Crystals that contain sulfur and their calculated mean nearest-neighbour distance and density

Listed below are the mean nearest-neighbour distance and density of 8 crystals that contain sulfur. The numbers come from calculations with PBEsol as the method and VASP 6.6.1 as the code. Mean atomic masses were worked out from the formulas and do not depend on the method of calculation.

```
crystal      structure  mean nearest-neighbour distance (Å)  density (g/cm³)  mean atomic mass (u)
SnS        zinc blende                                2.780              3.8                 75.38
ZrSi2GeS8          I-4                                2.222              3.6                 39.71
Hf3S4             C2/m                                2.527              8.3                 94.82
Mg4TeSe2S           Pm                                2.537              3.2                 51.85
Hg8Se3S5          P3m1                                2.568              7.8                125.12
FeNi3S8            R-3                                2.177              4.9                 40.70
Ag3AsS4          I-42m                                2.326              5.0                 65.85
Zn2InCuS4        I-42m                                2.315              4.5                 54.67
```

The mean nearest-neighbour distance spans from 2.177 Å for FeNi3S8 to 2.780 Å for SnS. The mean nearest-neighbour distance and the mean atomic mass move mostly in the same direction: a larger mean nearest-neighbour distance usually goes with a higher mean atomic mass. Compare Mg4TeSe2S with Ag3AsS4: although Mg4TeSe2S has the larger mean nearest-neighbour distance, 2.537 Å as opposed to 2.326 Å, its mean atomic mass (51.85 u) is lower than that of Ag3AsS4 (65.85 u). Although Hf3S4 (2.527 Å) and Mg4TeSe2S (2.537 Å) hardly differ in mean nearest-neighbour distance, the mean atomic mass is 94.82 u for the first and 51.85 u for the second.